The following table holds calculated values of the density, mean nearest-neighbour distance and formation energy for 10 crystals that contain indium. The calculations were done with MACE-MPA-0 in MACE 0.3.16. Unlike the other columns, the mean atomic mass follows from the formula and not from the calculations.

```
crystal,structure,mean atomic mass (u),density (g/cm³),mean nearest-neighbour distance (Å),formation energy (eV/atom)
Sc5In2N7,I-4m2,39.46,4.338,2.1267,-1.1643
ZnIn2Se4,Aem2,87.27,5.079,2.5588,-0.6015
In2CdSe4,Aem2,93.99,5.104,2.6239,-0.5818
BaIn2SbP,P6_3mc,103.94,5.237,2.9122,-0.4996
Al3InN4,Pm-3m,31.47,5.296,2.1449,-0.6545
InSbTe3,Cc,123.88,5.315,2.8405,-0.1648
Sc3InN4,C2/m,38.21,5.397,2.2359,-1.4010
Zn3AlInO6,R3m,39.45,5.480,1.9782,-1.9608
In2PN,R3m,68.66,5.522,2.2831,0.0440
ScAlIn2N4,C2/m,44.70,6.445,2.1902,-0.5728
```

Of all crystals listed, In2PN has the highest formation energy, at 0.0440 eV/atom, and Zn3AlInO6 the lowest, at -1.9608 eV/atom. A tendency can be seen for the mean atomic mass to be higher where the formation energy is higher. This does not hold for Al3InN4 and Zn3AlInO6. The formation energy of Al3InN4 is higher (-0.6545 eV/atom against -1.9608 eV/atom), but its mean atomic mass is lower, at 31.47 u against 39.45 u.

Calculations of this kind do not show whether all of these crystals can be made, and some of them exist only on paper.